Maximum zone-centre phonon frequency without LO shift, bulk modulus, estimated Vickers hardness and density for crystals of space group Cm

Each of the 7 crystals of space group Cm below appears with its maximum zone-centre phonon frequency without LO shift, bulk modulus, estimated Vickers hardness and density, computed with PET-MAD-S 1.6 in UPET 0.3.1.

```
crystal,"max. phonon at Γ, no LO shift (cm⁻¹)",bulk modulus (GPa),estimated Vickers hardness (GPa),density (g/cm³)
Al5Ga3Sb4As4,400.6,58,4.82,4.4
Ga5SbAs4,258.3,60,5.81,5.3
Al2InAsP2,430.4,69,5.79,3.7
Al6GaSbAs6,377.9,64,5.70,4.0
Al2GaAsN2,670.2,142,11.97,4.5
Ga2In4Sb3As3,226.8,49,3.89,5.6
Si3GeC2,794.5,151,14.07,3.8
```

Crystals with a higher maximum zone-centre phonon frequency without LO shift mostly have a lower density. Compared with Al6GaSbAs6, Al2GaAsN2 has the higher maximum zone-centre phonon frequency without LO shift (670.2 cm⁻¹ against 377.9 cm⁻¹), but its density, 4.5 g/cm³, is higher than the 4.0 g/cm³ of Al6GaSbAs6. Split by whether they contain antimony, the crystals give mean values of density of 4.8 g/cm³ for the 4 that do and 4.0 g/cm³ for those that do not. At 5.6 g/cm³, the density of Ga2In4Sb3As3 is the highest in the table, while Al2InAsP2 has the lowest, 3.7 g/cm³.